I computed the density of states near the Fermi level, distance to the site's neighbours and change in volume per atom for 8 point defects in crystals that contain titanium with PBEsol, using the unnamed plane-wave code, and collect the results in the following table.

```
crystal,crystal structure,defect,DOS within 0.4 eV of the Fermi level (states/eV per atom),mean distance to neighbours (Å),change in volume (%)
TiAu,P4/nmm,"Cu-doped, cell of 32 atoms",0.592,2.926,-0.9
Ti2Cu,I4/mmm,11.1% Ni,0.734,2.733,-0.5
TiS,NiAs type,"P-doped, cell of 36 atoms",0.563,2.453,0.3
Ti3Ta3Al2C4,P3m1,16.7% Ag,0.337,2.376,0.7
LaTiO3,Pnma,4.17% F,0.486,2.128,0.8
Ti2CuAg,P4mm,"Sc-doped, cell of 32 atoms",0.621,2.914,1.1
Ba2TiRuO6,Fm-3m,"Ta-doped, cell of 40 atoms",0.323,1.980,1.1
Ti2O3,R-3c,16.7% F,0.427,2.239,1.7
```

The distance to the site's neighbours ranges from 1.980 Å for Ta-doped Ba2TiRuO6 up to 2.926 Å for Cu-doped TiAu. In most cases, the crystal with the larger distance to the site's neighbours also has the higher density of states near the Fermi level.

Not every pair follows this. For Cu-doped TiAu the distance to the site's neighbours is 2.926 Å and for Ti2Cu with 11.1% Ni it is 2.733 Å, so Cu-doped TiAu has the larger distance to the site's neighbours, yet the density of states near the Fermi level of Cu-doped TiAu, 0.592 states/eV per atom, is lower than that of Ti2Cu with 11.1% Ni, 0.734 states/eV per atom. Of the crystals in the table, 3 contain oxygen. Their mean distance to the site's neighbours is 2.116 Å, against 2.680 Å for the remaining ones.